## Values of density and mean nearest-neighbour distance for crystals that contain bismuth

This table lists the density and mean nearest-neighbour distance of 12 crystals that contain bismuth, calculated with GFN1-xTB in tblite 0.8.0. The mean atomic mass isn't a calculated result. It follows directly from the formula.

| crystal | structure | mean atomic mass (u) | density (g/cm³) | mean nearest-neighbour distance (Å) |
|---|---|---|---|---|
| Ga2In2BiAs3 | P3m1 | 100 | 5.9 | 2.61 |
| In12Bi2SbAs3P6 | P1 | 97 | 5.4 | 2.64 |
| Ga6In2BiAs6P | Imm2 | 84 | 5.4 | 2.52 |
| Al4In2BiAs4P | P3m1 | 73 | 4.9 | 2.48 |
| Al3GaBiAs3 | R3m | 73 | 4.7 | 2.52 |
| Al3Ga4BiAs6 | I-4m2 | 73 | 4.8 | 2.52 |
| Al4BiAs3 | P3m1 | 68 | 4.5 | 2.50 |
| Al6GaBiAs6 | R3m | 64 | 4.4 | 2.46 |
| AlGa2BiP4 | Pm | 62 | 4.5 | 2.44 |
| Ga3BiN4 | Pm | 59 | 6.8 | 2.05 |
| Ga3BiO7 | R3m | 48 | 6.1 | 1.89 |
| B12BiSb2As3P6 | Pm | 41 | 5.1 | 2.03 |

Ga3BiN4 comes out on top for density with 6.8 g/cm³, while Al6GaBiAs6 sits at the bottom with 4.4 g/cm³. In this table, the mean nearest-neighbour distance and the density don't seem to be related in any clear way. The mean density is 4.6 g/cm³ across the 6 crystals that contain aluminium, compared with 5.8 g/cm³ across the others.